Calculated density, band gap, lattice parameter c and volume per atom for crystals of space group R-3c

The table lists the density, band gap, lattice parameter c and volume per atom of 7 crystals of space group R-3c, calculated with SCAN+rVV10 in VASP 6.6.1.

```
crystal  density (g/cm³)  band gap (eV)  c (Å)  volume per atom (Å³)
TiBiO3              8.44           0.00  12.68                 12.00
LaGaO3              7.26           4.37  13.34                 11.74
LaInO3              7.18           3.60  13.99                 13.95
LuBO3               6.98           5.67  15.94                 11.12
LaAlO3              6.58           4.43  13.07                 10.79
YGaO3               6.30           4.85  12.84                 10.90
ScBO3               3.46           4.87  15.21                  9.96
```

The density ranges from 3.46 g/cm³ for ScBO3 to 8.44 g/cm³ for TiBiO3. As a rule, the density is higher where the volume per atom is larger, with some exceptions. LaInO3 has a larger volume per atom than TiBiO3 (13.95 Å³ against 12.00 Å³). Its density, at 7.18 g/cm³, is nevertheless lower than the 8.44 g/cm³ of TiBiO3. A crystal's density is its mean atomic mass over its volume per atom. In units of u and Å³, a factor of 1.6605 converts the quotient to g/cm³. With one element replaced by the next in its group, the density goes up at some steps and down at others: LaAlO3 6.58 g/cm³, LaGaO3 7.26 g/cm³, LaInO3 7.18 g/cm³.